Here 7 crystals that contain aluminium are compared by their band gap and mean nearest-neighbour distance, each value calculated with PBEsol+D3(BJ) as implemented in GPAW.

\begin{tabular}{lrrr}
\hline
crystal & structure & band gap (eV) & mean nearest-neighbour distance (Å) \\
\hline
AlGa5P6 & C222 & 1.483 & 2.352 \\
Al2GaAs3 & I-4m2 & 1.302 & 2.438 \\
Al2InP3 & P3m1 & 1.096 & 2.372 \\
Al2In2SbP3 & Amm2 & 0.653 & 2.441 \\
Al2GaIn3As3P3 & Cm & 0.628 & 2.448 \\
GaAlSb2 & R3m & 0.480 & 2.626 \\
NaAlSi & P4/nmm & 0.000 & 2.699 \\
\hline
\end{tabular}

The mean nearest-neighbour distance ranges from 2.352 Å for AlGa5P6 up to 2.699 Å for NaAlSi. As a rule, though not without exceptions, a larger mean nearest-neighbour distance goes with a smaller band gap in this table. Against the tendency, Al2GaAs3 combines a larger mean nearest-neighbour distance than Al2InP3 (2.438 Å against 2.372 Å) with a band gap that is larger (1.302 eV against 1.096 eV).